Below are the bulk modulus, elastic constant C11 and Young's modulus of 11 crystals that contain platinum. None of these numbers comes from experiment. They were all calculated in LAMMPS 22 Jul 2025 at the EAM level.

```
crystal   structure  bulk modulus (GPa)  C11 (GPa)  Young's modulus (GPa)
FePdPt2      P4/mmm                 260      319.7                  202.5
Fe2Co3Pt      P-3m1                 232      383.5                  215.6
CoCuPt2         R3m                 193      299.1                  161.4
AgPt      NiAs type                 183      324.1                  144.6
FeCo2Pt      P4/mmm                 182      213.3                  133.4
FeCoPt         P3m1                 177      282.4                  132.9
Co2Ni2Pt       R-3m                 176      274.5                  165.7
Fe2CoPt      I4/mmm                 176      192.4                  119.2
FeCo6Pt      P4/mmm                 175      217.1                  137.4
Ni4PdPt2        R3m                 171      255.7                  152.7
Cu3Pt2         R-3m                 156      230.5                  122.0
```

The elastic constant C11 and the Young's modulus tend to rise together in this table. A crystal with a higher elastic constant C11 will most often have a higher Young's modulus. A few may break the pattern. The trend does not hold for every pair. Compare AgPt with Co2Ni2Pt. The elastic constant C11 of AgPt is 324.1 GPa, that of Co2Ni2Pt is 274.5 GPa. But the Young's modulus of AgPt is lower, at 144.6 GPa against 165.7 GPa. FePdPt2 and AgPt have nearly equal elastic constant C11, 319.7 GPa and 324.1 GPa. Yet for FePdPt2 the Young's modulus is 202.5 GPa, and for AgPt it is 144.6 GPa.